**Computed band gap and ionisation energy for single layers**

Calculations with HSE06 in VASP 6.6.1 have now been completed for 6 single layers, and the table presents the resulting band gap and ionisation energy. Before the present calculations, PBE had been used to relax the crystal structures.

\begin{tabular}{lrr}
\hline
crystal & band gap (eV) & ionisation energy (eV) \\
\hline
InBi3Te3Se3 & 1.35 & 6.1 \\
MnBi2Te2Se2 & 1.37 & 5.8 \\
CuAuO4F2 & 2.14 & 8.1 \\
Bi4TeS5 & 1.60 & 6.7 \\
PtSnSe3S & 1.55 & 6.1 \\
BN & 5.63 & 6.6 \\
\hline
\end{tabular}

A higher ionisation energy is, for the most part, accompanied by a larger band gap. One departure from the trend concerns InBi3Te3Se3 and MnBi2Te2Se2. With an ionisation energy of 6.1 eV, InBi3Te3Se3 lies above MnBi2Te2Se2 at 5.8 eV, but its band gap, 1.35 eV, is smaller than that of MnBi2Te2Se2, 1.37 eV.